## Boron interstitials in crystals that contain nitrogen: calculated density of states near the Fermi level and maximum shift of a host atom

Calculated values of the density of states near the Fermi level and maximum shift of a host atom are reported here for 14 boron interstitials in crystals that contain nitrogen. All calculations were carried out in VASP 6.6.1 at the r2SCAN level.

```
crystal    crystal structure                            defect  DOS within 0.4 eV of the Fermi level (states/eV per atom)  max. shift of a host atom (Å)
HfTi2CN2                P3m1  B interstitial, cell of 25 atoms                                                       0.33                          0.519
ZrN                rock salt  B interstitial, cell of 33 atoms                                                       0.28                          1.481
ZrHfTiN3                P3m1  B interstitial, cell of 25 atoms                                                       0.34                          0.598
Ti4NbN5                 C2/m  B interstitial, cell of 31 atoms                                                       0.37                          0.506
HfNbCN                   R3m  B interstitial, cell of 29 atoms                                                       0.30                          0.534
TiTaCN                   R3m  B interstitial, cell of 29 atoms                                                       0.31                          0.591
HfN                rock salt  B interstitial, cell of 55 atoms                                                       0.25                          1.534
Ba3N                P6_3/mcm  B interstitial, cell of 25 atoms                                                       0.82                          1.148
TiMoN2                 P-3m1  B interstitial, cell of 37 atoms                                                       0.30                          0.121
Ba3NaN              P6_3/mmc  B interstitial, cell of 31 atoms                                                       0.75                          1.076
Zr3N2                   R-3c  B interstitial, cell of 31 atoms                                                       0.40                          0.137
VMo3N4                 P-3m1  B interstitial, cell of 33 atoms                                                       0.44                          0.190
Zr2HfTiN4                R3m  B interstitial, cell of 33 atoms                                                       0.33                          0.492
HfTiMo2N2                 Pm  B interstitial, cell of 25 atoms                                                       0.44                          0.151
```

The maximum shift of a host atom does not follow the density of states near the Fermi level in any clear way here.